### Effective electron mass and band gap computed for crystals of space group Pm that contain sulfur

For 16 crystals of space group Pm that contain sulfur, the table reports the effective electron mass and band gap, computed at the PBEsol level in the unnamed code. The mean atomic mass is not a calculated result. It follows directly from the chemical formula.

```
crystal      mean atomic mass (u)  electron mass (mₑ)  band gap (eV)
Ca4Zr3HfS12                 49.86               0.506           0.42
Al2Cu2S3O                   36.65               0.289           0.68
Li2SeC2SN2                  22.12               1.436           4.02
Cu4BiSb3S8                  67.81               0.573           0.53
Y2Au2S3O                    85.49               0.471           1.58
Mg4TeS3                     40.12               0.229           1.98
Ag6MoGeS8                   67.02               0.960           0.51
Cu4Bi3SbS8                  78.71               0.474           0.42
Cu2SeC2SN2                  36.27               1.692           1.97
Cd4TeSe2S                   95.91               0.061           0.35
In4TeS3                     85.38               0.298           0.44
Ag6WGeS8                    72.51               0.906           0.74
Ag2SeC2SN2                  47.35               0.500           1.90
Zn4TeSe2S                   72.39               0.107           0.89
Pb2TeS                     143.51               0.544           0.40
Ca4ZrHf3S12                 58.59               0.475           0.45
```

As a tendency, the mean atomic mass is lower for crystals whose band gap is larger. Y2Au2S3O and Ca4Zr3HfS12 run against the tendency: with a band gap of 1.58 eV against 0.42 eV, Y2Au2S3O has the larger band gap, whereas its mean atomic mass, 85.49 u against 49.86 u, is higher.

Another exception is found for Ag6WGeS8 and Ca4ZrHf3S12. Of the two, Ag6WGeS8 has the larger band gap, at 0.74 eV against 0.45 eV, while its mean atomic mass (72.51 u) is higher than that of Ca4ZrHf3S12 (58.59 u). The mean band gap is 2.63 eV for the 3 crystals that contain carbon and 0.72 eV for the rest of the table. These calculations do not indicate which of the crystals can actually be made. Some of the entries exist only on paper.